**Computed mean nearest-neighbour distance, minimum direct gap and density of selected crystals of space group R3m**

For 9 crystals of space group R3m, the mean nearest-neighbour distance, minimum direct gap and density given below were obtained from PBE+D4 calculations performed in CP2K 2026.2.

| crystal | mean nearest-neighbour distance (Å) | minimum direct gap (eV) | density (g/cm³) |
|---|---|---|---|
| Bi2Sb2Te3Se3 | 2.99 | 0.2 | 7.06 |
| BiSbS3 | 2.75 | 0.2 | 5.78 |
| ZnCdTe2 | 2.69 | 0.7 | 5.68 |
| InTe | 2.83 | 0.2 | 5.66 |
| InSe | 2.67 | 0.3 | 5.48 |
| Ga2AsP | 2.39 | 0.9 | 4.73 |
| AlInAs2 | 2.51 | 0.4 | 4.71 |
| InS | 2.54 | 0.6 | 4.68 |
| CdZnS2 | 2.39 | 1.3 | 4.50 |

The lowest density in the table is that of CdZnS2 (4.50 g/cm³), and the highest density is that of Bi2Sb2Te3Se3 (7.06 g/cm³). Crystals with a larger mean nearest-neighbour distance tend to have a higher density. InS and Ga2AsP run counter to this trend. The mean nearest-neighbour distance is 2.54 Å for InS and 2.39 Å for Ga2AsP, whereas the density is 4.68 g/cm³ and 4.73 g/cm³, so that the density of InS is lower despite its larger mean nearest-neighbour distance. For InS 4.68 g/cm³, InSe 5.48 g/cm³, InTe 5.66 g/cm³, which differ only in one element taken down a group, the density grows steadily.